# Mean nearest-neighbour distance and net spin moment per atom of films that contain oxygen

The table lists 11 films that contain oxygen with their mean nearest-neighbour distance and net spin moment per atom. We calculate all values with PBE in the unnamed code.

| crystal | crystal structure | film | mean nearest-neighbour distance (Å) | net moment per atom (μB) |
|---|---|---|---|---|
| SrRuO3(001) | Pnma | 5.6 Å | 2.03 | 0.39 |
| La2NiSnO6(010) | P2_1/c | 5.8 Å | 2.08 | 0.20 |
| NaFeO2(11-20) | R-3m | 9.2 Å | 2.00 | 1.08 |
| LiLaVO4(100) | P4/nmm | 5.7 Å | 1.98 | 0.08 |
| MgZn3CdCuO6(10-10) | – | 10 Å, Cu at the surface | 1.96 | 0.08 |
| Ni2O3(0001) | R-3c | 8.8 Å | 1.87 | 0.40 |
| VO2(001) | rutile | 7.1 Å | 1.83 | 0.20 |
| Fe2TeO6(001) | P4_2/mnm | 17.9 Å | 1.91 | 0.89 |
| GaCoAgO3(100) | Pmn2_1 | 8.0 Å | 1.97 | 0.50 |
| FeSiO3(001) | C2/c | 7.5 Å | 1.70 | 0.80 |
| TiVO4(100) | Pmn2_1 | 5.8 Å | 1.77 | 0.17 |

The mean nearest-neighbour distance of La2NiSnO6(010) is 2.08 Å. This is the largest value here. The smallest value belongs to FeSiO3(001), at 1.70 Å. The net spin moment per atom neither rises nor falls in any clear way with the mean nearest-neighbour distance here. Compare MgZn3CdCuO6(10-10) with GaCoAgO3(100). The mean nearest-neighbour distance is almost equal (1.96 Å and 1.97 Å). The net spin moment per atom is not (0.08 μB and 0.50 μB).